## Comparing density, lattice parameter a and band gap among crystals of space group P4mm

Using CP2K 2026.2 with PBE+D3, the density, lattice parameter a and band gap were calculated for 8 crystals of space group P4mm, and the results are gathered in the table. Only the mean atomic mass is not computed here. It is fixed by the formula of each crystal. The band gaps here come from PBE+D3, which usually gives smaller values than are measured.

```
crystal    density (g/cm³)   a (Å)  band gap (eV)  mean atomic mass (u)
SrCa2SnF8              3.8  4.4799           3.75                  36.5
Ca2SnPbF8              4.8  4.4136           3.48                  46.5
ZnSnO2                 5.3  3.9132           1.52                  54.0
CuSnO2                 5.6  3.8865           0.00                  53.6
Zn2CdSnO4              5.8  3.9677           0.00                  53.2
ZnCd2SnO4              6.4  4.0239           0.00                  59.1
Cd2CuSnO4              6.6  3.9280           0.00                  58.9
SnPbO2                 7.5  3.9823           0.72                  89.5
```

The density and the band gap tend to run counter to each other, with a higher density generally accompanied by a smaller band gap. Still, there are departures from the trend, such as SnPbO2 and CuSnO2. Here SnPbO2 has the higher density, at 7.5 g/cm³ against 5.6 g/cm³, while its band gap is larger, at 0.72 eV against 0.00 eV. The 3 crystals that contain cadmium have a mean band gap of 0.00 eV, compared with 1.89 eV for the rest.